# Crystals that contain indium: band gaps

For 8 crystals that contain indium, the band gaps were calculated with HSEsol using VASP 6.6.1, and the results are collected in the table below. The geometries come from an earlier relaxation with r2SCAN+D3(BJ). Unlike the other columns, the mean atomic mass was not calculated. It is fixed by the formula of each crystal.

```
crystal           mean atomic mass (u)  band gap (eV)
AlInSe2 (Cm)                        75            2.1
ZnIn2S4 (P6_3mc)                    60            1.1
InSe (R3m)                          97            1.0
In2TeSe (Pmn2_1)                   109            0.9
InSbSe3 (R3m)                       95            0.8
In2TeSe (R3m)                      109            0.7
In2TeSe (P-6m2)                    109            0.6
InSbTe2S (R3m)                     105            0.2
```

The largest band gap here is that of AlInSe2, 2.1 eV, and the smallest is found for InSbTe2S, 0.2 eV. The mean atomic mass and the band gap broadly move in opposite directions. A crystal with a higher mean atomic mass will usually have a smaller band gap, though not always. The trend does not hold everywhere. Compare In2TeSe (Pmn2_1) and InSbTe2S, with a mean atomic mass of 109 u and 105 u respectively. Although In2TeSe (Pmn2_1) has the higher mean atomic mass, its band gap of 0.9 eV is larger than the 0.2 eV found for InSbTe2S. Averaged over the 4 crystals that contain tellurium, the band gap is 0.6 eV. The remaining crystals average 1.2 eV.